## Calculated defect formation energy, maximum gap near the Fermi level and maximum atomic spin moment for magnesium vacancies

PBE calculations in Quantum ESPRESSO supply the defect formation energy, maximum gap near the Fermi level and maximum atomic spin moment for the 11 magnesium vacancies of this table.

```
crystal     crystal structure                                      defect  defect formation energy (eV)  max. gap near the Fermi level (eV)  max. spin moment of an atom (μB)
MgF2                 P4_2/mnm                Mg vacancy, cell of 23 atoms                           2.0                                7.21                             0.373
MgSiO3                    R32                Mg vacancy, cell of 39 atoms                           7.5                                4.51                             0.302
Mg2SiGeO6                  R3  Mg vacancy (site 2 of 2), cell of 39 atoms                           8.3                                4.21                             0.254
Mg2TiGeO6                  R3  Mg vacancy (site 2 of 2), cell of 39 atoms                           8.5                                2.96                             0.311
Mg2SiGeN4                  Pc  Mg vacancy (site 2 of 2), cell of 31 atoms                           6.1                                2.73                             0.297
MgZnO2                 Pmn2_1                Mg vacancy, cell of 31 atoms                           8.1                                2.03                             0.314
Mg2GeSnO6                  R3  Mg vacancy (site 2 of 2), cell of 39 atoms                           8.6                                1.97                             0.281
MgCdSn2O6                  R3                Mg vacancy, cell of 39 atoms                           8.9                                1.68                             0.146
Mg3Zn5O8                   Pm  Mg vacancy (site 3 of 3), cell of 31 atoms                           7.9                                1.49                             0.332
Mg3Zn2CdO6               P3m1  Mg vacancy (site 3 of 3), cell of 35 atoms                           8.0                                1.15                             0.295
MgGeO3                     Cm  Mg vacancy (6-fold site), cell of 29 atoms                           7.0                                0.66                             0.691
```

The maximum atomic spin moment ranges from 0.146 μB for the Mg vacancy in MgCdSn2O6 to 0.691 μB for the Mg vacancy in MgGeO3. Crystals with a higher defect formation energy tend to have a smaller maximum atomic spin moment, though not in every case. One exception is the Mg vacancy in Mg2TiGeO6. It has a higher defect formation energy than the Mg vacancy in Mg3Zn2CdO6, 8.5 eV against 8.0 eV, but a larger maximum atomic spin moment, 0.311 μB against 0.295 μB. Defect energies are given for neutral defects, with atoms exchanged with the pure elements.